**Computed density and mean nearest-neighbour distance of crystals that contain nickel**

The following table collects the calculated density and mean nearest-neighbour distance of 8 crystals that contain nickel. The calculations were carried out in VASP 6.6.1 at the r2SCAN+rVV10 level. The mean atomic mass given in the table is not a result of the calculations but follows directly from the chemical formula.

```
crystal,mean atomic mass (u),density (g/cm³),mean nearest-neighbour distance (Å)
NiMo3 (Pm-3n),87,10.07,2.498
ZrHfNi6 (P-6m2),78,10.26,2.491
Zr3CoNi2Si3 (P3m1),59,6.00,2.455
MnNi3 (Cu3Au type),58,8.65,2.503
Ni3S2 (R32),48,6.15,2.226
NiSb2O6 (P-31m),44,6.53,2.006
CoNi4Si10 (I4/mmm),38,5.00,2.301
NiO2 (I4_1/amd),30,5.15,1.829
```

The largest mean nearest-neighbour distance in the table belongs to MnNi3, with 2.503 Å, and the smallest to NiO2, with 1.829 Å. Crystals with a larger mean nearest-neighbour distance tend to have a higher mean atomic mass as well. An exception is MnNi3 compared with ZrHfNi6. Although MnNi3 has the larger mean nearest-neighbour distance, 2.503 Å against 2.491 Å, its mean atomic mass of 58 u is lower than the 78 u of ZrHfNi6. With almost equal mean nearest-neighbour distance, at 2.498 Å for NiMo3 and 2.503 Å for MnNi3, the two crystals differ distinctly in mean atomic mass, at 87 u and 58 u respectively.